# Electron affinity, band gap and ionisation energy for a set of films with (11-20) faces that contain germanium

This table holds calculated electron affinity, band gap and ionisation energy for 11 films with (11-20) faces that contain germanium. The method is HSE06, the program VASP. The crystal structures come from an earlier relaxation with PBE.

```
crystal            crystal structure                     film  electron affinity (eV)  band gap (eV)  ionisation energy (eV)
ZnGeN2(11-20)                    R3m                    9.7 Å                     4.9            1.2                   6.067
CdGe2Te3(11-20)                    –  13 Å, Cd at the surface                     4.1            0.9                   5.021
MgGeN2(11-20)                   P3m1                    4.9 Å                     4.1            1.9                   5.989
GeTe(11-20)                        –  13 Å, Ge at the surface                     4.0            1.0                   5.074
GeSn2Te2Se(11-20)               P3m1                    8.7 Å                     3.9            1.1                   5.022
SiGe5(11-20)                    P3m1          8.1 Å, H-capped                     3.2            1.7                   4.940
SiGe(11-20)                    P-3m1          9.9 Å, H-capped                     3.2            1.8                   4.969
Si2GeSn(11-20)                  P3m1          8.2 Å, H-capped                     3.1            2.0                   5.135
Ge(11-20)                   P6_3/mmc          8.1 Å, H-capped                     3.1            2.0                   5.061
SiGe3(11-20)                    P3m1          6.0 Å, H-capped                     2.9            2.6                   5.471
Si3GeSn2(11-20)                 P3m1          4.2 Å, H-capped                     2.8            2.7                   5.483
```

Si3GeSn2(11-20) has the largest band gap, 2.7 eV, and CdGe2Te3(11-20) the smallest, 0.9 eV. The band gap mostly falls as the electron affinity rises: a larger electron affinity tends to mean a smaller band gap. One exception is MgGeN2(11-20). Its electron affinity is larger than that of GeSn2Te2Se(11-20), 4.1 eV against 3.9 eV, but its band gap is larger, 1.9 eV against 1.1 eV.